For 8 crystals of space group P-6m2 that contain silver, the table gives the elastic constant C12, minimum optical phonon frequency, shear modulus and mean nearest-neighbour distance. These values come from calculations with SevenNet-0, carried out in SevenNet.

```json
[
  {"crystal": "Sc2AgGeN4", "C12 (GPa)": 162.4, "min. optical phonon at Γ (cm⁻¹)": 79.58, "shear modulus (GPa)": 36.5, "mean nearest-neighbour distance (Å)": 2.0494},
  {"crystal": "AlCo2Ag", "C12 (GPa)": 135.5, "min. optical phonon at Γ (cm⁻¹)": 72.87, "shear modulus (GPa)": 44.7, "mean nearest-neighbour distance (Å)": 2.5656},
  {"crystal": "TiCo2Ag", "C12 (GPa)": 132.2, "min. optical phonon at Γ (cm⁻¹)": 68.83, "shear modulus (GPa)": 35.8, "mean nearest-neighbour distance (Å)": 2.5665},
  {"crystal": "Al2CuAg", "C12 (GPa)": 83.3, "min. optical phonon at Γ (cm⁻¹)": 56.95, "shear modulus (GPa)": 19.5, "mean nearest-neighbour distance (Å)": 2.6286},
  {"crystal": "Co2CuAg", "C12 (GPa)": 156.0, "min. optical phonon at Γ (cm⁻¹)": 52.96, "shear modulus (GPa)": 48.3, "mean nearest-neighbour distance (Å)": 2.5666},
  {"crystal": "Sc4AgPb", "C12 (GPa)": 79.1, "min. optical phonon at Γ (cm⁻¹)": 34.79, "shear modulus (GPa)": 8.5, "mean nearest-neighbour distance (Å)": 2.9642},
  {"crystal": "Al5CuAg", "C12 (GPa)": 70.0, "min. optical phonon at Γ (cm⁻¹)": 21.95, "shear modulus (GPa)": 21.2, "mean nearest-neighbour distance (Å)": 2.7075},
  {"crystal": "Co3Ag5Ru2", "C12 (GPa)": 156.2, "min. optical phonon at Γ (cm⁻¹)": 17.71, "shear modulus (GPa)": 37.4, "mean nearest-neighbour distance (Å)": 2.6461}
]
```

There is an inverse tendency here: a larger mean nearest-neighbour distance usually comes with a lower minimum optical phonon frequency. The tendency does not always hold. For Sc4AgPb the mean nearest-neighbour distance is 2.9642 Å, for Co3Ag5Ru2 it is 2.6461 Å. The minimum optical phonon frequency of Sc4AgPb is 34.79 cm⁻¹, which is higher than the 17.71 cm⁻¹ of Co3Ag5Ru2.